This table covers 12 titanium-doped crystals and gives change in volume per atom and distance to the site's neighbours for each. The values come from HSE06 calculations run in the unnamed plane-wave code.

| crystal | crystal structure | defect | change in volume (%) | mean distance to neighbours (Å) |
|---|---|---|---|---|
| Y4ScAs5 | I4/m | Ti-doped, cell of 40 atoms | −1.1 | 2.721 |
| Pd | fcc | Ti-doped, cell of 27 atoms | −0.1 | 2.717 |
| CoSi2 | fluorite | Ti-doped, cell of 24 atoms | 3.6 | 2.527 |
| Sc2S3 | Fddd | Ti-doped, cell of 40 atoms | −0.6 | 2.517 |
| GaCuSe2 | I-42d | Ti-doped, cell of 32 atoms | 2.9 | 2.570 |
| ZnSnP2 | I-42d | Ti-doped, cell of 40 atoms | −0.7 | 2.396 |
| Hf2Ge | I4/mcm | Ti-doped, cell of 24 atoms | −1.0 | 3.185 |
| Nb2GaC | P6_3/mmc | Ti-doped, cell of 32 atoms | −0.5 | 2.114 |
| AgPt3 | Cu3Au type | Ti-doped, cell of 32 atoms | −0.5 | 2.745 |
| VO2 | P4_2/mnm | Ti-doped, cell of 24 atoms | 0.5 | 1.946 |
| Cu3SbS4 | I-42m | Ti-doped, cell of 32 atoms | −1.5 | 2.284 |
| HfB2 | P6/mmm | Ti-doped, cell of 24 atoms | −1.7 | 2.470 |

Across these rows, distance to the site's neighbours and change in volume per atom vary without a clear pattern. The distance to the site's neighbours ranges from 1.946 Å for Ti-doped VO2 to 3.185 Å for Ti-doped Hf2Ge.